# Calculated band gap and density of crystals that contain cadmium

This table covers 7 crystals that contain cadmium. For each of them it gives the band gap and density. The values come from HSE06 calculations run in the unnamed code.

| crystal | structure | band gap (eV) | density (g/cm³) |
|---|---|---|---|
| AlCdAsS | R3m | 2.102 | 4.274 |
| MgCdS2 | P-3m1 | 2.485 | 4.362 |
| MgCd3Se4 | P-43m | 1.977 | 4.967 |
| Mg4CdHg5Te10 | C2 | 1.202 | 5.957 |
| Cd5PbS6 | C2/m | 1.230 | 6.258 |
| CdO | wurtzite | 1.101 | 6.537 |
| SrCd3O4 | Pm-3m | 1.002 | 7.250 |

Crystals with a higher density mostly have a smaller band gap. Compare MgCdS2 with AlCdAsS. MgCdS2 has the higher density of the two, 4.362 g/cm³ against 4.274 g/cm³. Its band gap is still larger, 2.485 eV against 2.102 eV. This pair is an exception. Split the table into the 3 crystals that contain sulfur and the others. The mean density is 4.965 g/cm³ in the first group. It is 6.178 g/cm³ in the second. Sorted by density, the table starts with AlCdAsS at 4.274 g/cm³. It ends with SrCd3O4 at 7.250 g/cm³.